### Calculated lattice parameter c and lattice parameter b for crystals of space group Pmmm that contain iodine

Below you find the lattice parameter c and lattice parameter b of 7 crystals of space group Pmmm that contain iodine. None of these values were measured. They were calculated with PET-OMAD-S in UPET. Not every crystal here has been made. Some exist only on paper, and calculations of this kind cannot tell us which ones can be.

| crystal | c (Å) | b (Å) |
|---|---|---|
| CsGeI2Cl | 7.9764 | 5.17 |
| CsSnI2Cl | 8.2548 | 5.44 |
| CsGeI2Br | 7.9203 | 5.43 |
| CsPbI2Cl | 8.3152 | 5.56 |
| CsPbI2Br | 8.2495 | 5.82 |
| CsBaI2Cl | 8.7791 | 5.80 |
| SrCaSbI | 6.3217 | 4.67 |

Which crystal has the largest lattice parameter c? The answer is CsBaI2Cl, with 8.7791 Å. The smallest lattice parameter c is found for SrCaSbI, with 6.3217 Å. Now compare the lattice parameter b with the lattice parameter c. Crystals with a larger lattice parameter b mostly have a larger lattice parameter c as well. This is a tendency, not a strict rule. Not every crystal follows this trend. Compare CsPbI2Br with CsPbI2Cl. CsPbI2Br has the larger lattice parameter b of the two, 5.82 Å against 5.56 Å. Yet its lattice parameter c is smaller, 8.2495 Å against 8.3152 Å.